### Band gaps of crystals of two elements

The table lists the band gaps of 17 crystals of two elements, calculated with G0W0@PBEsol in VASP. The geometries used here come from earlier relaxations with PBEsol. The mean atomic mass is not a calculated result. It follows directly from the formula.

```json
[
  {"crystal": "Li2O (Pn-3m)", "mean atomic mass (u)": 10, "band gap (eV)": 4.535},
  {"crystal": "SiO2 (fluorite)", "mean atomic mass (u)": 20, "band gap (eV)": 3.593},
  {"crystal": "MgO (P4_2/mnm)", "mean atomic mass (u)": 20, "band gap (eV)": 5.656},
  {"crystal": "ScN (zinc blende)", "mean atomic mass (u)": 29, "band gap (eV)": 3.440},
  {"crystal": "CuH (wurtzite)", "mean atomic mass (u)": 32, "band gap (eV)": 1.012},
  {"crystal": "ZrO2 (P4_2/nmc)", "mean atomic mass (u)": 41, "band gap (eV)": 5.642},
  {"crystal": "SnO2 (P4_2/nmc)", "mean atomic mass (u)": 50, "band gap (eV)": 1.815},
  {"crystal": "RuS2 (Pa-3)", "mean atomic mass (u)": 55, "band gap (eV)": 0.551},
  {"crystal": "KBr (CsCl type)", "mean atomic mass (u)": 60, "band gap (eV)": 6.455},
  {"crystal": "HfO2 (P2_1/c)", "mean atomic mass (u)": 70, "band gap (eV)": 5.747},
  {"crystal": "InP (wurtzite)", "mean atomic mass (u)": 73, "band gap (eV)": 1.208},
  {"crystal": "MgTe (NiAs type)", "mean atomic mass (u)": 76, "band gap (eV)": 1.450},
  {"crystal": "BaO (zinc blende)", "mean atomic mass (u)": 77, "band gap (eV)": 3.507},
  {"crystal": "PbF2 (fluorite)", "mean atomic mass (u)": 82, "band gap (eV)": 6.277},
  {"crystal": "PbCl2 (fluorite)", "mean atomic mass (u)": 93, "band gap (eV)": 4.488},
  {"crystal": "CdSe (zinc blende)", "mean atomic mass (u)": 96, "band gap (eV)": 1.231},
  {"crystal": "Cs3Sb (Fm-3m)", "mean atomic mass (u)": 130, "band gap (eV)": 1.681}
]
```

KBr has the largest band gap in the table, 6.455 eV, and RuS2 has the smallest band gap, 0.551 eV. Knowing the band gap of a crystal in this table tells little about its mean atomic mass. With a band gap of 4.535 eV for Li2O and 4.488 eV for PbCl2, the two are close, yet their mean atomic masses differ: 10 u against 93 u.